Results for point defects in crystals that contain oxygen: gap between filled and empty levels, change in volume per atom and distance to the site's neighbours

The table lists the gap between filled and empty levels, change in volume per atom and distance to the site's neighbours of 14 point defects in crystals that contain oxygen, calculated with HSE06 in the unnamed plane-wave code.

\begin{tabular}{lrrrrr}
\hline
crystal & crystal structure & defect & gap between filled and empty levels (eV) & change in volume (\%) & mean distance to neighbours (Å) \\
\hline
BaSnO3 & cubic perovskite & 8.33\% S & 1.638 & 6.5 & 2.3694 \\
SnO2 & Pbcn & Cd-doped, cell of 24 atoms & 0.907 & 1.6 & 2.1551 \\
LiNb3O8 & Cmcm & Pb-doped, cell of 48 atoms & 0.000 & 0.0 & 2.2947 \\
ZnO & zinc blende & 6.25\% Pb & 2.239 & 3.7 & 2.3090 \\
YVO4 & I4\_1/a & S-doped, cell of 24 atoms & 2.906 & 4.9 & 2.1328 \\
Ni2SiO4 & spinel & As-doped, cell of 56 atoms & 1.425 & 1.6 & 1.8362 \\
LiNbO3 & R3c & In-doped, cell of 40 atoms & 1.227 & 1.9 & 2.1208 \\
AuPO4 & C2/c & 12.5\% Se & 2.453 & 14.6 & 2.1849 \\
Cd2SnO4 & Pbam & Ga-doped, cell of 28 atoms & 0.000 & 0.2 & 2.1591 \\
YTaO4 & C2/c & Nb-doped, cell of 24 atoms & 5.439 & 0.0 & 1.8854 \\
CdSnO3 & Pnma & 4.17\% Se & 1.653 & 3.9 & 2.4529 \\
GeO2 & P3\_121 & Bi-doped, cell of 27 atoms & 1.351 & 5.4 & 2.0827 \\
NbGaO4 & P2/c & V-doped, cell of 48 atoms & 4.098 & -0.9 & 1.9082 \\
BaAl2O4 & P6\_322 & 8.33\% Pb & 1.550 & 2.5 & 2.1149 \\
\hline
\end{tabular}

No consistent trend links the gap between filled and empty levels to the distance to the site's neighbours across these crystals.